This entry gives density, mean nearest-neighbour distance and band gap for 10 crystals of space group P31m. The values come from PBE calculations in SIESTA 5.4.2.

```
crystal      density (g/cm³)  mean nearest-neighbour distance (Å)  band gap (eV)
Al6P5N                 2.420                                 2.20          1.540
Ga6Sb3AsP2             4.847                                 2.50          0.000
Ta3Nb2VN6             10.553                                 2.05          0.000
B6PN5                  3.308                                 1.62          3.735
PtBi2                 12.454                                 2.85          0.000
TaNbN2                10.800                                 2.09          0.000
Zn5CdS6                4.069                                 2.39          2.000
Ga6Sb3As2P             4.979                                 2.52          0.000
Ca6As3Br2Cl            2.926                                 2.87          2.045
B6P5N                  2.983                                 1.81          0.955
```

There is a tendency here. Crystals with a larger band gap usually have a lower density. Compare B6PN5 with Al6P5N. B6PN5 has the larger band gap (3.735 eV against 1.540 eV), but its density is higher (3.308 g/cm³ against 2.420 g/cm³).